Computed values of mean nearest-neighbour distance and density for crystals that contain indium

For 11 crystals that contain indium, the table gives the mean nearest-neighbour distance and density as calculated with r2SCAN+D3(BJ)-ATM+SOC in the unnamed plane-wave code. The mean atomic mass requires no calculation of the crystal. It follows from the formula alone.

| crystal | mean atomic mass (u) | mean nearest-neighbour distance (Å) | density (g/cm³) |
|---|---|---|---|
| InTe (rock salt) | 121.21 | 3.10 | 6.76 |
| In2GeTe (I-42d) | 107.47 | 2.69 | 5.52 |
| In4Te2SeS (P3m1) | 103.19 | 2.71 | 5.35 |
| InSe (rock salt) | 96.90 | 2.92 | 6.49 |
| InSe (P6_3/mmc) | 96.90 | 2.64 | 5.39 |
| InAs (zinc blende) | 94.87 | 2.63 | 5.60 |
| In4SbAsP2 (R3m) | 89.74 | 2.60 | 5.26 |
| InS (R-3m) | 73.44 | 2.52 | 4.58 |
| InS (rock salt) | 73.44 | 2.80 | 5.53 |
| InIrO4 (I4_1md) | 61.84 | 1.96 | 8.78 |
| Al2GaInN4 (P-6m2) | 36.82 | 1.99 | 5.32 |

The mean nearest-neighbour distance and the mean atomic mass mostly rise together: crystals with a larger mean nearest-neighbour distance usually show a higher mean atomic mass. InS (rock salt) and InSe (P6_3/mmc) depart from this pattern. The mean nearest-neighbour distance is larger for InS (rock salt) (2.80 Å) than for InSe (P6_3/mmc) (2.64 Å), yet the mean atomic mass of InS (rock salt), at 73.44 u, is lower than the 96.90 u found for InSe (P6_3/mmc). No crystal here exceeds InTe in mean nearest-neighbour distance, and none falls below InIrO4.